A computational survey of Poisson's ratio, mean nearest-neighbour distance and formation energy in crystals of space group I4/mmm

Using MACE 0.3.16 at the MACE-MPA-0 level, we have calculated the Poisson's ratio, mean nearest-neighbour distance and formation energy of 7 crystals of space group I4/mmm. The results are collected in the table below. The mean atomic mass requires no calculation, as it is fixed by the chemical formula.

| crystal | Poisson's ratio | mean nearest-neighbour distance (Å) | mean atomic mass (u) | formation energy (eV/atom) |
|---|---|---|---|---|
| Ba3Sn2O7 | 0.267 | 2.2650 | 63.5 | -2.4148 |
| Hf2CrCN2 | 0.284 | 2.1678 | 74.8 | -1.2001 |
| K5Sr2Sb3 | 0.252 | 3.5457 | 73.6 | -0.5966 |
| BaRu2Bi2 | 0.290 | 2.8540 | 151.5 | -0.0875 |
| Ta2NbCo2Cu | 0.369 | 2.6736 | 106.0 | -0.0459 |
| NiRh2 | 0.300 | 2.6085 | 88.2 | 0.0426 |
| Co3Pd2 | 0.290 | 2.5593 | 77.9 | 0.0530 |

- Of the crystals considered, Ta2NbCo2Cu has the highest Poisson's ratio, at 0.369, whereas K5Sr2Sb3 has the lowest, at 0.252.
- On the whole, the data show a positive tendency, with a higher Poisson's ratio mostly found alongside a higher mean atomic mass.
- One exception is BaRu2Bi2 relative to NiRh2. The mean atomic mass is 151.5 u for BaRu2Bi2 and 88.2 u for NiRh2, but the Poisson's ratio of BaRu2Bi2, 0.290, is lower than the 0.300 of NiRh2.